# Electron affinity and ionisation energy for a set of films with (0001) faces

Below are the electron affinity and ionisation energy for 8 films with (0001) faces, calculated with r2SCAN+D4 as implemented in VASP. The geometries used here come from an earlier relaxation with PBEsol.

| crystal | crystal structure | film | electron affinity (eV) | ionisation energy (eV) |
|---|---|---|---|---|
| Rb3Sb(0001) | P6_3/mmc | 22.3 Å | 1.55 | 2.1 |
| EuMg2Bi2(0001) | P-3m1 | 7.6 Å | 2.92 | 3.0 |
| Al2O3(0001) | R-3c | 4.3 Å | 1.75 | 5.8 |
| Si3N4(0001) | P6_3/m | 7.3 Å | 3.64 | 6.0 |
| In2O3(0001) | R-3c | 9.7 Å | 4.81 | 6.8 |
| LaCl3(0001) | P6_3/m | 10.8 Å | 2.76 | 7.2 |
| Lu2S3(0001) | R-3c | 12.0 Å | 4.93 | 7.5 |
| SiO2(0001) | P3_221 | 9.1 Å | 4.41 | 8.7 |

Of all the entries, Lu2S3(0001) shows the largest electron affinity (4.93 eV) and Rb3Sb(0001) the smallest (1.55 eV). Crystals with a larger electron affinity tend to have a higher ionisation energy as well, though the trend is not strict. One pair that goes against the trend is Si3N4(0001) and LaCl3(0001). The electron affinity is 3.64 eV for Si3N4(0001) and 2.76 eV for LaCl3(0001), while the ionisation energy is 6.0 eV and 7.2 eV, so the ionisation energy of Si3N4(0001) is lower despite its larger electron affinity.